11 crystals that contain oxygen. Columns: effective hole mass and minimum direct gap. Values calculated with r2SCAN, run in GPAW.

\begin{tabular}{lrrr}
\hline
crystal & structure & hole mass (mₑ) & minimum direct gap (eV) \\
\hline
TiRuO3 & Cc & 2.093 & 1.024 \\
BaSr2Ti3O9 & P-3m1 & 1.162 & 2.469 \\
HfSiGe2O8 & Pm & 1.553 & 2.519 \\
Hf2N2O & C2/c & 0.745 & 2.546 \\
ZrSnPb2O6 & P4mm & 0.985 & 3.032 \\
ZrHf2TiO8 & Cmmm & 2.083 & 3.041 \\
BaCaMgTeO6 & F-43m & 1.185 & 3.396 \\
Sc2Si2O7 & Fd-3m & 1.429 & 4.365 \\
BaSr2Hf3O9 & P-3m1 & 1.248 & 4.520 \\
Sr2YSbO6 & Fm-3m & 1.356 & 4.713 \\
Ba2MgB2O6 & R-3m & 1.264 & 5.622 \\
\hline
\end{tabular}

TiRuO3 has the largest effective hole mass in the table, 2.093 mₑ. Hf2N2O has the smallest, 0.745 mₑ. The table gives no clear link between effective hole mass and minimum direct gap. 3 crystals contain titanium. Their mean effective hole mass is 1.779 mₑ, against 1.221 mₑ for the rest. Similar effective hole mass, different minimum direct gap: TiRuO3 (2.093 mₑ, 1.024 eV) and ZrHf2TiO8 (2.083 mₑ, 3.041 eV).